## Computed density and mean nearest-neighbour distance of selected crystals of space group I4_1/amd

This table collects calculated density and mean nearest-neighbour distance for 16 crystals of space group I4_1/amd, obtained with r2SCAN+D3(BJ) in the unnamed code.

| crystal | density (g/cm³) | mean nearest-neighbour distance (Å) |
|---|---|---|
| NaBiS2 | 5.4 | 2.8079 |
| ZrSe2 | 5.3 | 2.6592 |
| AuBr | 8.2 | 2.4226 |
| HfSiSe4 | 6.0 | 2.3387 |
| PaYO4 | 8.3 | 2.2971 |
| MoB | 8.7 | 2.0816 |
| ZrO2 | 4.8 | 2.0692 |
| HfO2 | 8.4 | 2.0558 |
| BaCu2O2 | 6.1 | 1.9812 |
| ThGeO4 | 7.1 | 1.8538 |
| ZrGeO4 | 5.4 | 1.8039 |
| HfGeO4 | 7.6 | 1.8006 |
| ThSiO4 | 6.7 | 1.7572 |
| HfSiO4 | 7.0 | 1.7022 |
| BSbO4 | 6.1 | 1.5705 |
| NbBO4 | 5.3 | 1.5608 |

In this table, the density and the mean nearest-neighbour distance show no clear relation.